For 13 films with (11-20) faces, I calculated the net spin moment per atom and density of states near the Fermi level with PBEsol, using VASP 6.6.1. The values are collected below. Before these calculations, the structures were relaxed with a different method, PBE.

| crystal | crystal structure | film | net moment per atom (μB) | DOS within 0.2 eV of the Fermi level (states/eV per atom) |
|---|---|---|---|---|
| CoNiRu(11-20) | P3m1 | 5.2 Å | 0.776 | 1.73 |
| CoPt(11-20) | – | 8 Å, Co at the surface | 1.154 | 1.30 |
| CoAg(11-20) | R-3m | 9.5 Å | 0.889 | 1.19 |
| FeCuSe2(11-20) | P3m1 | 3.9 Å | 0.771 | 1.00 |
| Ni2Au5Pd3(11-20) | – | 7 Å, Ni at the surface | 0.215 | 0.94 |
| TiIn(11-20) | WC type | 4.6 Å | 0.399 | 0.92 |
| CdNiSe2(11-20) | R3m | 6.1 Å | 0.148 | 0.81 |
| Al3Ni2Pt2Ru3(11-20) | – | 8 Å, Ru at the surface | 0.000 | 0.80 |
| CrNiTe2(11-20) | P-3m1 | 8.0 Å | 0.683 | 0.77 |
| CrNiTeSe(11-20) | – | 8 Å, Se at the surface | 0.690 | 0.74 |
| TiInAs2(11-20) | P3m1 | 8.4 Å | 0.053 | 0.65 |
| KTiS2(11-20) | R-3m | 5.5 Å | 0.041 | 0.49 |
| TiMo2N3(11-20) | – | 9 Å, Ti at the surface | 0.085 | 0.46 |

At the upper end of the net spin moment per atom values is CoPt(11-20) with 1.154 μB. At the lower end is Al3Ni2Pt2Ru3(11-20) with 0.000 μB. As a rule, though not without exceptions, a larger net spin moment per atom goes together with a higher density of states near the Fermi level in this table. This does not hold for CrNiTeSe(11-20) and Ni2Au5Pd3(11-20). Although the net spin moment per atom of CrNiTeSe(11-20) is larger (0.690 μB compared with 0.215 μB), its density of states near the Fermi level is lower (0.74 states/eV per atom compared with 0.94 states/eV per atom).